Computed maximum zone-centre phonon frequency without LO shift and static permittivity for crystals that contain tungsten

For 11 crystals that contain tungsten, the table gives the maximum zone-centre phonon frequency without LO shift and static permittivity. These are calculated values, obtained with PBE+D3(BJ) in the unnamed plane-wave code.

| crystal | max. phonon at Γ, no LO shift (cm⁻¹) | static relative permittivity |
|---|---|---|
| WMoSe2S2 (Cm) | 429 | 13.58 |
| WTeSe (P6_3mc) | 280 | 15.76 |
| WMoSe4 (P-6m2) | 349 | 14.00 |
| WMoSe2S2 (P3m1) | 438 | 13.23 |
| W4SeS7 (R3m) | 427 | 12.04 |
| WSeS (P6_3mc) | 416 | 12.62 |
| W2SeS3 (P3m1) | 432 | 12.18 |
| WS2 (P6_3/mmc) | 438 | 11.67 |
| WS2 (R3m) | 431 | 11.84 |
| Cu2WS4 (P-42m) | 450 | 6.75 |
| WSe2 (P6_3/mmc) | 306 | 13.26 |

The maximum zone-centre phonon frequency without LO shift is highest for Cu2WS4, with 450 cm⁻¹, and lowest for WTeSe, with 280 cm⁻¹. On the whole, a higher maximum zone-centre phonon frequency without LO shift goes with a lower static permittivity, but not in every case. One exception is WMoSe2S2 (P3m1), with a maximum zone-centre phonon frequency without LO shift of 438 cm⁻¹ and a static permittivity of 13.23, compared with W4SeS7, with a maximum zone-centre phonon frequency without LO shift of 427 cm⁻¹ and a static permittivity of 12.04. Its maximum zone-centre phonon frequency without LO shift is higher, but its static permittivity is higher.